Effective electron mass, minimum direct gap and mean nearest-neighbour distance of crystals that contain lead

For 20 crystals that contain lead, the effective electron mass, minimum direct gap and mean nearest-neighbour distance were obtained from PBEsol calculations in VASP and are collected in the following table. The values of the mean atomic mass follow from the formula of each crystal and are not computed quantities.

```
crystal,structure,electron mass (mₑ),mean atomic mass (u),minimum direct gap (eV),mean nearest-neighbour distance (Å)
Hg3Pb3TeSe2S3,P31m,0.19,133.76,0.57,2.6816
Cd2PbSe3,Imm2,0.34,111.49,1.59,2.6796
PbBrCl,Cmmm,0.31,107.52,2.72,2.9131
Pb2TeS5,C2/c,0.30,87.79,0.82,2.5131
BePbSeS,P3m1,0.42,81.81,0.67,2.3215
Cs2SnPbCl6,P4/mmm,0.21,80.44,1.06,2.9991
Cs2CdPbCl6,P4/mmm,0.37,79.81,2.32,2.8589
SnPbS4,I-4,0.22,75.69,0.84,2.4265
LaNbPb2O6,Fm-3m,0.28,74.22,1.57,2.2188
Cs4SnPbCl12,P4/mmm,0.67,71.28,1.60,2.7554
CaHf2PbO6,P4mm,0.49,70.03,3.50,2.1121
Mg7PbTe2Se6,Amm2,0.54,69.15,1.96,2.6161
Mg5PbSe4S2,Cm,0.68,59.06,1.95,2.5335
CaSn2PbO6,Fm-3m,0.23,58.07,1.54,2.1931
MgPbO3,R3c,0.27,55.90,1.03,2.0747
Rb2PbSeSO6,R-3m,0.47,53.20,3.16,1.9612
CaZrTiPbO6,F-43m,0.63,48.24,2.50,2.1292
Li2Nb2PbO7,I4/mmm,0.43,43.24,2.17,2.0314
Li2MgPbAsPO8,P3,0.71,34.23,4.43,1.7812
Al2PbB2O7,R32,1.61,32.90,4.62,1.5533
```

Of all entries, Al2PbB2O7 shows the largest minimum direct gap (4.62 eV) and Hg3Pb3TeSe2S3 the smallest (0.57 eV). Crystals with a larger effective electron mass tend to have a larger minimum direct gap as well. Contrary to this tendency, Cs4SnPbCl12 has a larger effective electron mass than PbBrCl (0.67 mₑ against 0.31 mₑ), while its minimum direct gap is smaller (1.60 eV against 2.72 eV). For the 9 crystals that contain oxygen, the minimum direct gap averages 2.72 eV, against 1.46 eV for all other entries.